Listed here are 15 point defects in crystals that contain hydrogen together with their defect formation energy and outward shift of the neighbours, which were obtained from SevenNet-0 calculations in SevenNet 0.13.0.

| crystal | crystal structure | defect | defect formation energy (eV) | mean outward shift of neighbours (Å) |
|---|---|---|---|---|
| CsNaH2O2 | Pm | Na vacancy, cell of 47 atoms | 2.180 | 1.2 |
| Ba3CaH8 | Pm-3m | Ba vacancy, cell of 47 atoms | 4.223 | 0.3 |
| Sr2AsH | P4/mmm | Sr vacancy, cell of 31 atoms | 1.867 | 0.2 |
| ScHO2 | Pnma | H vacancy, cell of 31 atoms | 2.384 | 0.2 |
| PbHCl | P6_3/mmc | H vacancy, cell of 23 atoms | -0.531 | 0.2 |
| BaLiH3 | cubic perovskite | H vacancy, cell of 39 atoms | 0.649 | 0.2 |
| Ca2AsH | P4/mmm | H vacancy, cell of 31 atoms | 0.800 | 0.2 |
| Ba3Na2SrLi2H12 | P-4m2 | Ba-on-Na antisite, cell of 40 atoms | 1.259 | 0.1 |
| LaH2F | P6/mmm | F vacancy, cell of 31 atoms | 5.375 | 0.1 |
| InBiH6 | P4/mmm | H vacancy (next to 2 In), cell of 31 atoms | -0.240 | 0.0 |
| ZrHfH4 | Imma | H vacancy (next to 6 H, 3 Hf and 1 Zr), cell of 23 atoms | 0.760 | 0.0 |
| CaH2 | Pnma | H vacancy (11-fold site), cell of 23 atoms | -0.229 | 0.0 |
| Li2PdH4 | I4/mmm | Pd-on-Li antisite, cell of 28 atoms | 0.558 | -0.3 |
| CsP2H5O8 | P-1 | O vacancy (site 8 of 8), cell of 31 atoms | 3.382 | -0.7 |
| LiHS | Pmc2_1 | S vacancy (site 2 of 2), cell of 23 atoms | 2.260 | -1.4 |

Here the defect formation energy and the outward shift of the neighbours appear to be largely unrelated. Of all entries, the H vacancy in PbHCl has the lowest defect formation energy at -0.531 eV, whereas the F vacancy in LaH2F reaches 5.375 eV, the highest defect formation energy listed.

All defects are treated as neutral. Their energies are given for atoms exchanged with the pure elements.